### Table of volume per atom and formation energy for crystals that contain zirconium

Each row of the table is one of 10 crystals that contain zirconium. The columns hold volume per atom and formation energy. These were obtained from calculations with r2SCAN in the unnamed code.

```
crystal	structure	volume per atom (Å³)	formation energy (eV/atom)
Zr2Cu	I4/mmm	19.314	-0.1374
ZrCoAs	P-42m	17.030	-0.4480
ZrAsN2Cl	I-4m2	16.552	-0.3729
ZrRuSi	P-62m	15.864	-0.9994
ZrTaV4	Cm	15.682	-0.0041
Zr2HfN3	P2_1/m	11.910	-1.9298
Zr3HfNb2N6	P3m1	11.526	-1.6547
ZrTa5C6	P-3m1	11.388	-0.8102
ZrHf3Ti2N6	C2/m	11.048	-1.8903
ZrGe2O6	P-31m	10.453	-2.4401
```

The volume per atom and the formation energy mostly rise together. Where the volume per atom is larger, the formation energy is usually higher too. The tendency does not hold for every pair. For ZrCoAs, the volume per atom is larger than for ZrTaV4 (17.030 Å³ and 15.682 Å³), but the formation energy is lower (−0.4480 eV/atom and −0.0041 eV/atom). ZrRuSi and ZrTaV4 stand close together in volume per atom, at 15.864 Å³ and 15.682 Å³. In formation energy they are clearly apart, at −0.9994 eV/atom and −0.0041 eV/atom.